**Data brief on crystals with the wurtzite structure: estimated Vickers hardness and minimum optical phonon frequency**

I ran r2SCAN calculations in the unnamed plane-wave code on 10 crystals with the wurtzite structure, and the table below collects their estimated Vickers hardness and minimum optical phonon frequency.

```
crystal  estimated Vickers hardness (GPa)  min. optical phonon at Γ (cm⁻¹)
AlN                                  20.1                           249.33
GaN                                  17.3                           142.59
InN                                   8.5                            86.90
AlP                                   7.6                           111.73
GaAs                                  7.1                            60.84
AlAs                                  6.6                            76.69
GeSn                                  5.5                            41.30
InP                                   5.1                            53.93
InAs                                  4.3                            42.07
InSb                                  3.2                            31.40
```

Where the estimated Vickers hardness is higher, the minimum optical phonon frequency is usually higher too. I note an exception in InN and AlP. The estimated Vickers hardness is 8.5 GPa for InN and 7.6 GPa for AlP, and the minimum optical phonon frequency is 86.90 cm⁻¹ and 111.73 cm⁻¹, so the minimum optical phonon frequency of InN is lower. The crystals that contain nitrogen, 3 in number, average 159.61 cm⁻¹ in minimum optical phonon frequency, while the rest average 59.71 cm⁻¹.